Calculations with PBE, performed in VASP 6.6.1, provide the volumes per atom of the 10 crystals of space group Pmmm shown below. Unlike the other columns, the mean atomic mass is derived from the formula rather than from the calculations.

| crystal | volume per atom (Å³) | mean atomic mass (u) |
|---|---|---|
| NiAgW2 | 15.1 | 134 |
| TaCoIrRu | 14.0 | 133 |
| Zn2Sn2TeSe3 | 25.2 | 92 |
| Zr5Nb | 22.3 | 92 |
| ZnFe9Au2 | 13.2 | 80 |
| Al3Co2CuW2 | 13.5 | 79 |
| SmYCo10 | 13.9 | 69 |
| RuWO4 | 11.1 | 58 |
| TaNb3O8 | 12.0 | 49 |
| HfTi2GeO8 | 11.0 | 40 |

In most cases, a crystal with a higher mean atomic mass than another also has the larger volume per atom of the two. Against this tendency, the volume per atom of NiAgW2 is smaller than that of Zn2Sn2TeSe3, 15.1 Å³ as opposed to 25.2 Å³, even though NiAgW2 has the higher mean atomic mass of the two (134 u as opposed to 92 u). The largest volume per atom belongs to Zn2Sn2TeSe3 (25.2 Å³), the smallest to HfTi2GeO8 (11.0 Å³).

Whether every one of these crystals can actually be made is not settled by such calculations. Some are known only on paper.